### Point defects in crystals that contain bismuth, with defect formation energy and gap between filled and empty levels

For each of 8 point defects in crystals that contain bismuth, defect formation energy and gap between filled and empty levels are given. These were obtained with PBE, run in VASP.

| crystal | crystal structure | defect | defect formation energy (eV) | gap between filled and empty levels (eV) |
|---|---|---|---|---|
| AlGa3Bi2As2 | P3m1 | Ga-on-Al antisite, cell of 32 atoms | 0.2 | 0.000 |
| Bi3As5 | R3m | H interstitial, cell of 33 atoms | 0.9 | 0.000 |
| BiVO4 | Pbcn | Bi-on-V antisite, cell of 48 atoms | 6.8 | 1.883 |
| Bi3Sb5 | R3m | Bi vacancy, cell of 31 atoms | 1.6 | 0.000 |
| BiFeO3 | R3c | Bi-on-Fe antisite, cell of 30 atoms | 2.0 | 0.407 |
| KBiS2 | R-3m | Bi vacancy, cell of 27 atoms | 4.7 | 0.000 |
| BiSbTe2S | – | Te vacancy (next to 1 Bi and 2 Sb), sheet, cell of 19 atoms | 1.4 | 0.673 |
| Li2NbBiO6 | R3 | Bi-on-Nb antisite, cell of 40 atoms | 6.6 | 1.516 |

- The mean gap between filled and empty levels is 1.269 eV for the 3 crystals that contain oxygen and 0.135 eV for all others.
- A tendency is seen: as the gap between filled and empty levels rises, the defect formation energy mostly rises with it.
- Compare the Te vacancy in BiSbTe2S (gap between filled and empty levels 0.673 eV, defect formation energy 1.4 eV) with the Bi vacancy in KBiS2 (gap between filled and empty levels 0.000 eV, defect formation energy 4.7 eV). The Te vacancy in BiSbTe2S has the larger gap between filled and empty levels, yet the lower defect formation energy.